### Summary of volume per atom, Young's modulus and bulk modulus for crystals that contain germanium

For 6 crystals that contain germanium we calculated the volume per atom, Young's modulus and bulk modulus with PBEsol+D3(BJ) in SIESTA. The values are set out in the following table. Mean atomic mass is included for reference. It is set by the formula and is not a calculated quantity.

| crystal | volume per atom (Å³) | mean atomic mass (u) | Young's modulus (GPa) | bulk modulus (GPa) |
|---|---|---|---|---|
| GeO2 (rutile) | 9.556 | 34.88 | 178 | 212.1 |
| GeSiC2 (P3m1) | 11.094 | 31.18 | 397 | 207.5 |
| GeC (wurtzite) | 11.889 | 42.32 | 346 | 175.8 |
| MgGeN2 (R3m) | 11.976 | 31.24 | 172 | 138.4 |
| MgGeN2 (P3m1) | 11.980 | 31.24 | 175 | 137.9 |
| MgZnGe2As4 (I-4) | 23.201 | 66.83 | 80 | 69.3 |

Crystals whose Young's modulus is higher mostly show a smaller volume per atom. GeSiC2 and GeO2 are an exception: the Young's modulus of GeSiC2 is higher (397 GPa against 178 GPa), but its volume per atom of 11.094 Å³ is larger than that of GeO2 (9.556 Å³). Of the crystals listed, GeSiC2 has the highest Young's modulus (397 GPa) and MgZnGe2As4 the lowest (80 GPa).